Listed below are 12 crystals that contain antimony with their density of states near the Fermi level and mean nearest-neighbour distance, all calculated in VASP 6.6.1 with AM05.

```
crystal                DOS within 0.2 eV of the Fermi level (states/eV per atom)  mean nearest-neighbour distance (Å)
In5Sb4P (R3m)                                                               0.05                               2.7429
KAg2Sb (Heusler)                                                            0.15                               3.0951
LaSb (rock salt)                                                            0.16                               3.2296
LiMgSb (half-Heusler)                                                       0.21                               2.7366
InBSb2 (R3m)                                                                0.22                               2.4277
CdHgSbCl (P3m1)                                                             0.22                               2.7047
MnPtSb (half-Heusler)                                                       0.27                               2.6559
Au3Sb (Pmm2)                                                                0.30                               2.8774
AlGaSbN (Pmm2)                                                              0.32                               2.1317
In2Ni3Sb (P6/mmm)                                                           0.66                               2.5975
TiNiSb (half-Heusler)                                                       1.23                               2.5404
FeNiSb (half-Heusler)                                                       1.87                               2.4918
```

The highest density of states near the Fermi level is found for FeNiSb and the lowest for In5Sb4P, with 1.87 states/eV per atom and 0.05 states/eV per atom. Where the mean nearest-neighbour distance is larger, the density of states near the Fermi level is usually lower. Compared with InBSb2, In2Ni3Sb has the larger mean nearest-neighbour distance (2.5975 Å against 2.4277 Å) and still the higher density of states near the Fermi level (0.66 states/eV per atom against 0.22 states/eV per atom). A mean density of states near the Fermi level of 1.25 states/eV per atom holds for the 3 crystals that contain nickel, and one of 0.21 states/eV per atom for the others.